Calculated ionisation energy, surface energy, mean nearest-neighbour distance and minimum direct gap for films with (110) faces that contain phosphorus

This table covers 14 films with (110) faces that contain phosphorus. For each, the ionisation energy, surface energy, mean nearest-neighbour distance and minimum direct gap were computed with PBEsol. VASP was used.

```
crystal        crystal structure    film  ionisation energy (eV)  surface energy (J/m²)  mean nearest-neighbour distance (Å)  minimum direct gap (eV)
BP(110)              zinc blende   8.0 Å                   5.671                  2.203                                1.920                     1.09
BPC2(110)                 P222_1   5.7 Å                   4.790                  2.043                                1.595                     0.33
LuPO4(110)              I4_1/amd   7.2 Å                   7.514                  1.006                                1.664                     4.56
GaP(110)             zinc blende  11.6 Å                   5.305                  0.881                                2.334                     1.64
Sr2InPO6(110)              Fm-3m   5.4 Å                   4.700                  0.861                                1.799                     1.98
ZnSiP2(110)                I-42d   3.8 Å                   5.864                  0.784                                2.199                     1.49
GaInP2(110)                I-42d   8.0 Å                   5.297                  0.757                                2.382                     1.56
MgSiP2(110)                I-42d   4.1 Å                   5.637                  0.751                                2.234                     1.51
InP(110)             zinc blende  10.4 Å                   5.180                  0.690                                2.528                     1.12
ZnSnP2(110)                I-42d   4.0 Å                   5.388                  0.666                                2.355                     1.47
In2AsP(110)                I-42d   6.3 Å                   5.053                  0.651                                2.557                     0.82
Ga2InP3(110)              Cmc2_1   3.9 Å                   5.734                  0.582                                2.320                     2.21
CdSnP2(110)                I-42d   4.2 Å                   5.546                  0.570                                2.454                     1.42
Li4PC2N3(110)               Amm2   8.0 Å                   4.917                  0.127                                1.590                     3.04
```

For these crystals, the minimum direct gap cannot be told from the ionisation energy. No clear relation is found. At the top of the range in ionisation energy stands LuPO4(110), with 7.514 eV. At the bottom stands Sr2InPO6(110), with 4.700 eV.